Calculated volume per atom, density of states near the Fermi level and formation energy of crystals that contain molybdenum

VASP was used with SCAN to calculate the volume per atom, density of states near the Fermi level and formation energy of the 12 crystals that contain molybdenum tabulated below.

| crystal | structure | volume per atom (Å³) | DOS within 0.2 eV of the Fermi level (states/eV per atom) | formation energy (eV/atom) |
|---|---|---|---|---|
| AgMo7 | Im-3m | 15.7 | 0.81 | 0.2839 |
| Al2Ru3Mo3 | R32 | 14.3 | 0.69 | -0.2474 |
| Nb2Mo3 | C2/m | 16.4 | 0.55 | -0.0820 |
| VMoC2 | R-3m | 9.6 | 0.55 | -0.2018 |
| Ta2Mo3 | C2/m | 16.3 | 0.52 | -0.1127 |
| WMo3 | P2/m | 15.6 | 0.51 | -0.0071 |
| TaMo2N3 | R32 | 10.3 | 0.50 | -0.7030 |
| WMo7 | Im-3m | 15.6 | 0.47 | -0.0076 |
| Rh2WMo | P4/mmm | 14.3 | 0.43 | -0.1961 |
| WMo | Ama2 | 15.8 | 0.41 | 0.1009 |
| BaMoO3 | cubic perovskite | 13.2 | 0.38 | -2.6340 |
| MoSi2 | I4/mmm | 13.3 | 0.07 | -0.4558 |

There is a broad tendency for a larger volume per atom to go with a higher formation energy. One counter-example is Nb2Mo3, whose volume per atom of 16.4 Å³ is larger than the 15.7 Å³ of AgMo7. Even so, its formation energy is lower, at -0.0820 eV/atom compared with 0.2839 eV/atom.

Likewise, Ta2Mo3 has a larger volume per atom than WMo3 (16.3 Å³ versus 15.6 Å³), whilst its formation energy is lower (-0.1127 eV/atom versus -0.0071 eV/atom). The values of volume per atom span from 9.6 Å³ (VMoC2) up to 16.4 Å³ (Nb2Mo3).